Listed here are 16 crystals that contain molybdenum together with their density and volume per atom. The values come from r2SCAN calculations run in VASP 6.6.1. The mean atomic mass in the table follows from the chemical formula alone.

| crystal | density (g/cm³) | volume per atom (Å³) | mean atomic mass (u) |
|---|---|---|---|
| MoSn2 (P6_222) | 9.460 | 19.505 | 111.12 |
| TaMoAs4 (Cm) | 9.081 | 17.573 | 96.10 |
| TaMo3As4 (Cmc2_1) | 9.547 | 16.707 | 96.06 |
| W5Mo2N7 (P-6m2) | 14.008 | 10.238 | 86.37 |
| TaVMo8Si3Ge3 (C2) | 9.233 | 14.631 | 81.35 |
| TiNi3Ru3Mo (P4mm) | 10.039 | 12.884 | 77.89 |
| TaW2Mo3C6 (P3m1) | 11.876 | 10.586 | 75.71 |
| TaMo2N3 (P-3m1) | 11.067 | 10.374 | 69.15 |
| HfMo2N3 (P6_3/mmc) | 10.799 | 10.569 | 68.74 |
| TiWMoSi3 (Amm2) | 7.997 | 14.255 | 68.65 |
| NbNi6Mo (P-6m2) | 9.511 | 11.807 | 67.63 |
| IrW2MoO8 (Cmm2) | 9.731 | 11.146 | 65.32 |
| HfMoO4 (P2_1) | 8.609 | 10.880 | 56.41 |
| HfTiMo2Si8 (Pm) | 6.034 | 14.744 | 53.58 |
| Al2Mo (Cmmm) | 5.530 | 15.004 | 49.97 |
| ZrMoSi4 (P2) | 5.583 | 14.847 | 49.92 |

The largest volume per atom in the table belongs to MoSn2, at 19.505 Å³, and the smallest to W5Mo2N7, at 10.238 Å³. In most cases, a crystal whose volume per atom is larger has a lower density. One exception is MoSn2. Its volume per atom of 19.505 Å³ is larger than the 14.744 Å³ of HfTiMo2Si8, but its density, 9.460 g/cm³, is higher than that of HfTiMo2Si8, 6.034 g/cm³. Density is mean atomic mass divided by volume per atom. For MoSn2, the mass is 111.12 u against 53.58 u for HfTiMo2Si8, and this difference is large enough to make MoSn2 denser despite its larger volume per atom. Compare TaVMo8Si3Ge3 (volume per atom 14.631 Å³, density 9.233 g/cm³) with ZrMoSi4 (volume per atom 14.847 Å³, density 5.583 g/cm³): the first property is nearly equal, the second is not. Of the crystals listed, 3 contain nitrogen. Their mean volume per atom is 10.394 Å³, compared with 14.198 Å³ for the others.